I've put the volume per atom, band gap and density of 16 crystals of two elements into the table below. The figures come from r2SCANh calculations run in the unnamed code. Unlike the other values, the mean atomic mass does not depend on the calculations, only on the formula.

```
crystal              volume per atom (Å³)  band gap (eV)  density (g/cm³)  mean atomic mass (u)
Na2S (antifluorite)                    23            3.6              1.9                  26.0
KBr (CsCl type)                        31            5.4              3.1                  59.5
RbBr (rock salt)                       41            5.5              3.3                  82.7
PtS2 (CdI2 type)                       19            1.4              7.7                  86.4
CaSe (rock salt)                       26            3.1              3.8                  59.5
KBr (rock salt)                        36            5.7              2.7                  59.5
KI (rock salt)                         45            5.1              3.1                  83.0
NaCl (CsCl type)                       21            5.6              2.3                  29.2
RbBr (zinc blende)                     58            5.3              2.4                  82.7
CdTe (zinc blende)                     35            1.7              5.6                 120.0
KCl (rock salt)                        31            6.5              2.0                  37.3
WSe2 (P6_3/mmc)                        21            1.6              9.2                 113.9
AgBr (rock salt)                       24            2.0              6.4                  93.9
SrCl2 (fluorite)                       29            6.6              3.1                  52.8
BaS (CsCl type)                        28            2.5              5.0                  84.7
NaI (rock salt)                        34            5.0              3.7                  74.9
```

SrCl2 has the largest band gap in the table, at 6.6 eV, and PtS2 the smallest, at 1.4 eV. There is a general tendency for the density to be lower where the band gap is larger.

Take SrCl2 and Na2S, which do not fit: the band gap of SrCl2 is larger (6.6 eV, against 3.6 eV for Na2S), whilst its density is higher (3.1 g/cm³, against 1.9 g/cm³). The band gap decreases consistently along KCl 6.5 eV, KBr (rock salt) 5.7 eV, KI 5.1 eV, in which one element is exchanged for the one below it in the same group. Averaged over the 3 crystals that contain chlorine, the band gap is 6.2 eV. For the others it is 3.7 eV.